Below we give the degree of spin polarisation near the Fermi level, density of states near the Fermi level and maximum atomic spin moment for 10 crystals that contain vanadium, as calculated with revPBE in SIESTA. We relax all crystal structures with PBEsol before these calculations. We derive the mean atomic mass from each formula, independently of the calculations.

| crystal | degree of spin polarisation (%) | DOS within 0.2 eV of the Fermi level (states/eV per atom) | max. spin moment of an atom (μB) | mean atomic mass (u) |
|---|---|---|---|---|
| VO2 (P4_2/mnm) | 98.8 | 0.5 | 1.045 | 28 |
| SrCaVO4 (I4mm) | 83.6 | 0.3 | 0.772 | 35 |
| Nb2VN3 (Immm) | 28.6 | 0.6 | 1.290 | 46 |
| VCr5Co4 (P4/mmm) | 57.2 | 0.9 | 1.728 | 55 |
| VCo4Ni5 (P4/mmm) | 71.2 | 1.3 | 1.747 | 58 |
| VNi2Pd3SiGe2 (Pm) | 15.2 | 0.6 | 1.303 | 73 |
| Ta2VN3 (Immm) | 25.0 | 0.5 | 1.403 | 76 |
| VFeRu2 (Heusler) | 5.8 | 0.8 | 3.046 | 77 |
| VCo4Ru5 (P4/mmm) | 29.9 | 1.3 | 1.466 | 79 |
| VPd3 (I4/mmm) | 39.2 | 0.8 | 0.788 | 93 |

A larger maximum atomic spin moment mostly goes with a higher density of states near the Fermi level in this set. Ta2VN3 and VPd3 illustrate a departure: the maximum atomic spin moment is 1.403 μB for Ta2VN3 and 0.788 μB for VPd3, but the density of states near the Fermi level of Ta2VN3 (0.5 states/eV per atom) is lower than that of VPd3 (0.8 states/eV per atom).

We find a further counterexample in VFeRu2 and VCo4Ru5. With 3.046 μB, VFeRu2 has the larger maximum atomic spin moment, while VCo4Ru5 reaches 1.466 μB. The density of states near the Fermi level of VFeRu2, however, is lower, at 0.8 states/eV per atom compared with 1.3 states/eV per atom for VCo4Ru5. With 3.046 μB, VFeRu2 reaches the largest maximum atomic spin moment of the set. SrCaVO4 marks the other end with 0.772 μB.